This table covers 7 point defects in crystals that contain silicon. For each crystal it gives distance to the site's neighbours, density of states near the Fermi level, substitution energy and change in volume per atom. The values come from PBE calculations run in GPAW.

```
crystal	crystal structure	defect	mean distance to neighbours (Å)	DOS within 0.4 eV of the Fermi level (states/eV per atom)	substitution energy (eV)	change in volume (%)
Ta6AlSiC4	P-6m2	Ge-doped, cell of 48 atoms	2.7294	0.33	0.202	0.3
CoNi3Si8	Pmmm	Cu-doped, cell of 24 atoms	2.4094	0.26	1.917	1.7
Si2GeC	Pmm2	Co-doped, cell of 32 atoms	2.3262	0.20	-2.704	-6.1
Si3Ge	R-3	Sb-doped, cell of 32 atoms	2.6535	0.19	0.481	1.5
Si3Ge3C2	P3m1	Sn-doped, cell of 32 atoms	2.4923	0.18	1.175	1.6
SiGe2Sn	R3m	Al-doped, cell of 28 atoms	2.5366	0.13	-0.220	0.3
Si5Ge2C	R3m	Ga-doped, cell of 32 atoms	2.3835	0.13	0.366	-0.1
```

Crystals with a higher substitution energy mostly have a larger change in volume per atom as well. Compare Ga-doped Si5Ge2C with Al-doped SiGe2Sn. The substitution energy is 0.366 eV for Ga-doped Si5Ge2C and -0.220 eV for Al-doped SiGe2Sn, so it is higher for Ga-doped Si5Ge2C. The change in volume per atom is -0.1 % for Ga-doped Si5Ge2C and 0.3 % for Al-doped SiGe2Sn, which is smaller for Ga-doped Si5Ge2C. For Cu-doped CoNi3Si8, the change in volume per atom is 1.7 %. No other crystal in the table reaches this value. At the other end, Co-doped Si2GeC has the smallest change in volume per atom, -6.1 %.